## Table of density of states near the Fermi level and mean nearest-neighbour distance: films with (11-20) faces that contain oxygen

We calculated the density of states near the Fermi level and mean nearest-neighbour distance of 6 films with (11-20) faces that contain oxygen with PBEsol, using GPAW. The results are collected in the table.

| crystal | crystal structure | film | DOS within 0.2 eV of the Fermi level (states/eV per atom) | mean nearest-neighbour distance (Å) |
|---|---|---|---|---|
| TiO(11-20) | – | 8 Å, Ti at the surface | 0.757 | 2.0680 |
| Ti2SnO3(11-20) | – | 8 Å, Sn at the surface | 0.494 | 2.0968 |
| Ti2CoO3(11-20) | – | 8 Å, Co at the surface | 0.433 | 2.0479 |
| Ti2CO(11-20) | R-3m | 9.0 Å | 0.358 | 2.0595 |
| MnZnO2(11-20) | P-6m2 | 3.6 Å | 0.175 | 1.9567 |
| AlInCO(11-20) | P3m1 | 8.5 Å | 0.154 | 1.9402 |

Of the crystals in the table, TiO(11-20) has the highest density of states near the Fermi level (0.757 states/eV per atom) and AlInCO(11-20) the lowest (0.154 states/eV per atom). Crystals with a larger mean nearest-neighbour distance mostly have a higher density of states near the Fermi level as well. One exception is Ti2SnO3(11-20). Its mean nearest-neighbour distance is larger than that of TiO(11-20) (2.0968 Å against 2.0680 Å), and still its density of states near the Fermi level, at 0.494 states/eV per atom, is lower than that of TiO(11-20), at 0.757 states/eV per atom.